## Calculated values of volume per atom and Poisson's ratio across crystals of four elements

What follows is a table of volume per atom and Poisson's ratio for 14 crystals of four elements, computed with UPET 0.3.1 at the PET-OMat-S level.

| crystal | structure | volume per atom (Å³) | Poisson's ratio |
|---|---|---|---|
| ZnGaInTe4 | I-4 | 33.35 | 0.251 |
| AlInBiAs | Pmm2 | 31.28 | 0.293 |
| Al4SbAs2P | Pmm2 | 24.36 | 0.255 |
| GaCuSiSe4 | Aem2 | 24.14 | 0.254 |
| MgZnCd2S4 | Cm | 23.84 | 0.335 |
| HfAl2W3C2 | P3m1 | 14.14 | 0.275 |
| TiMnCo4Sn2 | P4/nmm | 13.79 | 0.281 |
| HfMoSi2C4 | P3m1 | 12.47 | 0.353 |
| Zr2HfW3N6 | P-6 | 11.91 | 0.277 |
| Ta2NbCN2 | Amm2 | 11.77 | 0.257 |
| ZrHf2TiN4 | Cm | 11.34 | 0.264 |
| Ta4WMo3N8 | C2/m | 10.48 | 0.247 |
| ZrHf3Al4N8 | P-3m1 | 10.48 | 0.222 |
| HfTiVN3 | P3m1 | 10.12 | 0.258 |

The volumes per atom do not follow the Poisson's ratios in any clear way across this set. For the 6 crystals that contain nitrogen, the mean Poisson's ratio comes to 0.254, against 0.287 for the other entries. A close match in Poisson's ratio does not imply a close match in volume per atom, as the comparison of Al4SbAs2P and Ta2NbCN2 shows: their Poisson's ratios are 0.255 and 0.257, their volumes per atom 24.36 Å³ and 11.77 Å³.